# Calculated maximum shift of a host atom and density of states near the Fermi level for point defects in crystals that contain niobium

Calculations with r2SCAN in VASP 6.6.1 gave the maximum shift of a host atom and density of states near the Fermi level listed here. The table holds 13 point defects in crystals that contain niobium.

| crystal | crystal structure | defect | max. shift of a host atom (Å) | DOS within 0.4 eV of the Fermi level (states/eV per atom) |
|---|---|---|---|---|
| Nb3Sn | Pm-3n | Nb vacancy, cell of 31 atoms | 0.065 | 0.993 |
| Ti2TaNbSi4 | Pmmm | Nb-on-Si antisite (site 2 of 2), cell of 32 atoms | 0.192 | 0.529 |
| Ti3NbO8 | Pmm2 | O vacancy (site 6 of 6), cell of 23 atoms | 0.154 | 0.467 |
| NbAlWC | P-6m2 | Al vacancy (next to 6 Al and 6 Nb), cell of 31 atoms | 0.082 | 0.442 |
| Nb3MoCN2 | I4mm | N-on-C antisite, cell of 35 atoms | 0.250 | 0.432 |
| Nb2PC | P6_3/mmc | P-on-C antisite, cell of 32 atoms | 0.168 | 0.349 |
| ZrTiNbN3 | Imm2 | Nb vacancy, cell of 29 atoms | 0.159 | 0.337 |
| NbB2 | P6/mmm | B interstitial, cell of 25 atoms | 0.720 | 0.281 |
| Nb2AsC | P6_3/mmc | Nb vacancy, cell of 31 atoms | 0.093 | 0.280 |
| Ba2TiNbO6 | P4/mmm | Nb interstitial, cell of 31 atoms | 0.470 | 0.274 |
| TiTa2NbAl12 | Pmmm | Ta-on-Al antisite (site 2 of 6), cell of 32 atoms | 0.062 | 0.271 |
| Ta2Nb2CN3 | P3m1 | Ta vacancy (next to 3 C and 3 N), cell of 31 atoms | 0.140 | 0.267 |
| HfTaNb2N4 | P3m1 | Ta-on-Hf antisite, cell of 32 atoms | 0.018 | 0.248 |

In this table, density of states near the Fermi level and maximum shift of a host atom show no clear relation.